This table contains 12 point defects in crystals that contain sulfur. For each, the change in volume per atom and distance to the site's neighbours were calculated with PBEsol in GPAW.

| crystal | crystal structure | defect | change in volume (%) | mean distance to neighbours (Å) |
|---|---|---|---|---|
| NaLiY2S4 | C2/m | 12.5% Hf | -2.049 | 2.5734 |
| ZnCd2HgS4 | P3m1 | Ag-doped, cell of 32 atoms | -1.049 | 2.4623 |
| CdCu2SnTe2S2 | Fmm2 | 20% Ga | -0.329 | 2.5092 |
| Cd2TeS | P3m1 | 5.56% Al | -0.160 | 2.5344 |
| WS3 | ReO3 type | Mo-doped, cell of 32 atoms | -0.027 | 2.3223 |
| Rb2SI3Br3 | R3m | 25% Sr | 0.588 | 3.6915 |
| Ge4Te3S | Pm | 16.7% Bi | 0.725 | 2.9823 |
| Zn3HgS4 | Pm | 16.7% Al, +2% biaxial strain in the (010) plane | 0.996 | 2.3276 |
| ZnS | wurtzite | 5.56% Ga | 1.344 | 2.4520 |
| ZnGa2S4 | P-42m | Au-doped, cell of 28 atoms | 1.383 | 2.4387 |
| TaCu3S4 | P-43m | Bi-doped, cell of 32 atoms | 1.593 | 2.7087 |
| Na2Sr2CS | P-6 | Br-doped, cell of 36 atoms | 1.883 | 3.1845 |

Within this table, knowing the distance to the site's neighbours of a crystal does not indicate its change in volume per atom. Averaged over the 3 crystals that contain cadmium, the change in volume per atom is -0.513 %. For the remaining crystals it is 0.715 %.

The change in volume per atom is largest for Br-doped Na2Sr2CS, at 1.883 %, and smallest for NaLiY2S4 with 12.5% Hf, at -2.049 %. A similar distance to the site's neighbours does not imply a similar change in volume per atom: Ag-doped ZnCd2HgS4 has 2.4623 Å and -1.049 %, ZnS with 5.56% Ga has 2.4520 Å and 1.344 %.